Here we look at 9 crystals that contain gallium. Their elastic constant C33, effective hole mass, maximum zone-centre phonon frequency without LO shift and Young's modulus, as listed below, are results of calculations with PBEsol, performed in VASP 6.6.1.

| crystal | C33 (GPa) | hole mass (mₑ) | max. phonon at Γ, no LO shift (cm⁻¹) | Young's modulus (GPa) |
|---|---|---|---|---|
| SrGaSnH (P3m1) | 53.54 | 0.070 | 1190 | 80.8 |
| SrGaGeH (P3m1) | 65.80 | 0.214 | 1129 | 100.3 |
| Ga2Te5 (I4/m) | 65.97 | 0.294 | 227 | 46.2 |
| GaCuSiSe4 (I-4) | 66.88 | 0.341 | 408 | 64.6 |
| GaAuS2 (R-3m) | 328.36 | 0.532 | 441 | 63.9 |
| Sc2GaInSe6 (R3) | 96.80 | 0.763 | 249 | 60.3 |
| Zn2GaPN4 (I-4) | 276.08 | 0.998 | 865 | 267.3 |
| LiGaO2 (P4/mmm) | 538.23 | 1.176 | 678 | 300.9 |
| GaInO3 (R3c) | 234.59 | 1.504 | 632 | 197.2 |

Broadly speaking, the elastic constant C33 increases with the effective hole mass in this set, so that a larger effective hole mass generally means a higher elastic constant C33. The trend does not hold for GaInO3 and GaAuS2. Although the effective hole mass of GaInO3 is larger (1.504 mₑ compared with 0.532 mₑ), its elastic constant C33 of 234.59 GPa is lower than the 328.36 GPa of GaAuS2. Among these crystals, the effective hole mass is largest for GaInO3 and smallest for SrGaSnH, with values of 1.504 mₑ and 0.070 mₑ respectively.